The density of states near the Fermi level and mean nearest-neighbour distance shown here for 8 crystals that contain boron were not measured but calculated, with PBEsol as implemented in VASP. Whether all of these crystals could be prepared was not shown by the calculations, and several existed only in theory.

```
crystal           DOS within 0.2 eV of the Fermi level (states/eV per atom)  mean nearest-neighbour distance (Å)
Mo3B2 (P4/mbm)                                                         0.49                               2.1891
V3B4 (Immm)                                                            0.40                               1.9459
BBr3 (P6_3/m)                                                          0.34                               2.3436
Al2W2BC (Amm2)                                                         0.33                               2.1285
AlAu2BC2 (P-6m2)                                                       0.27                               2.1270
AlB2P2N (Imm2)                                                         0.13                               1.8695
InB2As2P (P3m1)                                                        0.13                               2.1193
InB2Sb3 (Imm2)                                                         0.13                               2.3666
```

Of the crystals in the table, InB2Sb3 had the largest mean nearest-neighbour distance, at 2.3666 Å, and AlB2P2N the smallest, at 1.8695 Å. Within this set of crystals, the mean nearest-neighbour distance and the density of states near the Fermi level showed no clear connection. Although the mean nearest-neighbour distance of Al2W2BC, 2.1285 Å, was close to that of InB2As2P, 2.1193 Å, their density of states near the Fermi level differed markedly, at 0.33 states/eV per atom and 0.13 states/eV per atom.